We calculated the effective electron mass, band gap and effective hole mass for 14 crystals of three elements and collected the results in the table below. The method was GLLB-SC, and the program was GPAW 26.7.0. The structures used here came from an earlier relaxation with PBEsol. The column with the mean atomic mass was taken from the formulas, not from the calculations.

```
crystal   structure  electron mass (mₑ)  band gap (eV)  mean atomic mass (u)  hole mass (mₑ)
CaMg3H8        Immm               0.690           5.81                  10.1             1.1
B2CS            R3m               0.375           1.77                  16.4             0.4
MgSiO3          R-3               0.441           9.82                  20.1             2.6
HfSi5N8       F-43m               0.532           5.71                  30.8             1.5
HfGe3O8        Immm               0.318           3.58                  43.7             1.9
Ga3InP4       P-43m               0.174           2.11                  56.0             0.2
Zn2CdS3       I-4m2               0.193           3.05                  56.6             0.4
In3BP4        P-43m               0.273           1.02                  59.9             0.5
Zn3Se2S        P3m1               0.152           2.54                  64.4             0.3
GaIn3P4       P-43m               0.097           1.71                  67.3             0.2
AlInAs2       I-42d               0.085           1.66                  72.9             0.2
RbBiS2         R-3m               0.309           2.73                  89.6             0.9
Tl3AsS3         R3m               0.380           1.75                 112.0             0.5
Ba3Te2Se       P3m1               0.541           3.42                 124.4             0.8
```

Of all the crystals, CaMg3H8 had the largest effective electron mass (0.690 mₑ), while AlInAs2 had the smallest (0.085 mₑ). As a rule, a larger effective electron mass went along with a larger effective hole mass in this table. The rule was a tendency, and it had exceptions. The trend breaks for Ba3Te2Se and HfGe3O8. Although the effective electron mass of Ba3Te2Se is larger (0.541 mₑ, compared with 0.318 mₑ for HfGe3O8), the effective hole mass of Ba3Te2Se is smaller (0.8 mₑ, compared with 1.9 mₑ). Averaged over the 4 crystals that contain indium, the effective electron mass was 0.157 mₑ. Averaged over the others, it was 0.393 mₑ.